**Computed elastic constant C44 and formation energy of crystals that contain boron**

I ran SevenNet-l3i5 calculations in SevenNet 0.13.0 for 10 crystals that contain boron, and the table gives the resulting elastic constant C44 and formation energy.

```
crystal,structure,C44 (GPa),formation energy (eV/atom)
Cr3B2,P4/mbm,188,-0.51
Nb4BPS2,P-3m1,90,-0.85
NbMoB4,P6/mmm,67,-0.49
ZnPd6BBi,P-6,47,-0.28
AlB6Sb7,R3,43,0.34
LiSiBS4,I-4,35,-0.72
GaBAsN,P3m1,35,-0.19
YB6,Pm-3m,18,-0.41
LiBS2,P3m1,16,-0.52
Al2PbB2O7,R32,14,-2.50
```

Al2PbB2O7 shows the lowest formation energy (-2.50 eV/atom), and AlB6Sb7 the highest (0.34 eV/atom). The formation energy and the elastic constant C44 vary largely independently of each other in these data. Cr3B2 and LiBS2 are practically equal in formation energy (-0.51 eV/atom, -0.52 eV/atom) yet differ clearly in elastic constant C44 (188 GPa, 16 GPa).